# Computed gap between filled and empty levels and substitution energy of phosphorus-doped crystals that contain nitrogen

The table below lists gap between filled and empty levels and substitution energy for 7 phosphorus-doped crystals that contain nitrogen, all calculated with PBE in Quantum ESPRESSO 7.5.

| crystal | crystal structure | defect | gap between filled and empty levels (eV) | substitution energy (eV) |
|---|---|---|---|---|
| AlN | wurtzite | P-doped, cell of 36 atoms | 3.1 | 3.93 |
| GaAlN2 | R3m | P-doped, cell of 28 atoms | 2.1 | 2.52 |
| BN | wurtzite | P-doped, cell of 36 atoms | 4.2 | 6.30 |
| In4AsN3 | P-43m | P-doped, cell of 32 atoms | 0.0 | -0.84 |
| GaInN2 | P3m1 | P-doped, cell of 36 atoms | 0.0 | 1.55 |
| Ta3Al3N8 | R-3m | P-doped, cell of 28 atoms | 0.3 | 3.11 |
| Al2GaN3 | P3m1 | P-doped, cell of 48 atoms | 1.7 | 3.16 |

The substitution energy and the gap between filled and empty levels move in the same direction for most of these crystals, with a higher substitution energy generally meaning a larger gap between filled and empty levels. Look at P-doped Ta3Al3N8 and P-doped GaAlN2 to see that the rule is not strict: P-doped Ta3Al3N8 has a higher substitution energy (3.11 eV against 2.52 eV), but a smaller gap between filled and empty levels (0.3 eV against 2.1 eV).